The calculations used PBE in the unnamed code and cover 18 point defects in crystals that contain lanthanum. For each, the table gives the maximum gap near the Fermi level and maximum atomic spin moment.

| crystal | crystal structure | defect | max. gap near the Fermi level (eV) | max. spin moment of an atom (μB) |
|---|---|---|---|---|
| LaYTa2O8 | C2 | Y-on-Ta antisite (site 1 of 2), cell of 24 atoms | 4.107 | 0.36 |
| LaSc2GaO6 | R3 | Sc vacancy (site 2 of 2), cell of 39 atoms | 4.059 | 0.30 |
| LaNbO4 | I4_1/a | Ti-doped, cell of 24 atoms | 3.973 | 0.14 |
| LaYAl2O6 | Imm2 | Hg-doped, cell of 40 atoms | 3.484 | 0.21 |
| LaPO4 | I4_1/amd | N-doped, cell of 36 atoms | 3.251 | 0.46 |
| LaHf2AgO6 | Pmn2_1 | Ag vacancy, cell of 39 atoms | 3.021 | 0.14 |
| LaAgO2 | P6_3/mmc | Ag vacancy, cell of 31 atoms | 2.992 | 0.09 |
| LaGd3O6 | Pm | Gd vacancy (site 2 of 3), cell of 29 atoms | 2.743 | 6.76 |
| La2LuYO6 | Pm | N-doped, cell of 40 atoms | 2.696 | 0.68 |
| La4Ti3O12 | R-3 | Hf-doped, cell of 38 atoms | 2.663 | 0.23 |
| LaCuO2 | R-3m | Cu vacancy, cell of 31 atoms | 2.626 | 0.13 |
| LaYNb2O8 | C2 | Nb vacancy (site 1 of 2), cell of 23 atoms | 2.524 | 0.92 |
| La2O3 | P-3m1 | 11.1% P | 2.358 | 0.44 |
| LaYGeO5 | Pc | H interstitial, cell of 33 atoms | 2.295 | 0.13 |
| La2Ti2O7 | Cmc2_1 | F interstitial, cell of 45 atoms | 2.177 | 0.44 |
| NaSr2LaTi4O12 | P-42m | Ti vacancy, cell of 39 atoms | 1.949 | 0.40 |
| LaInCu2O4 | C2/m | 12.5% N, +2% biaxial strain in the (001) plane | 0.768 | 0.31 |
| LaSc3N4 | Cmmm | N vacancy (next to 2 La and 4 Sc), cell of 31 atoms | 0.297 | 0.04 |

No consistent trend connects the maximum gap near the Fermi level with the maximum atomic spin moment in this table. Of all crystals listed, the Y-on-Ta antisite in LaYTa2O8 has the largest maximum gap near the Fermi level (4.107 eV), while the N vacancy in LaSc3N4 has the smallest maximum gap near the Fermi level (0.297 eV). Despite a similar maximum gap near the Fermi level, 2.743 eV for the Gd vacancy in LaGd3O6 and 2.696 eV for N-doped La2LuYO6, the two crystals differ clearly in maximum atomic spin moment: 6.76 μB against 0.68 μB.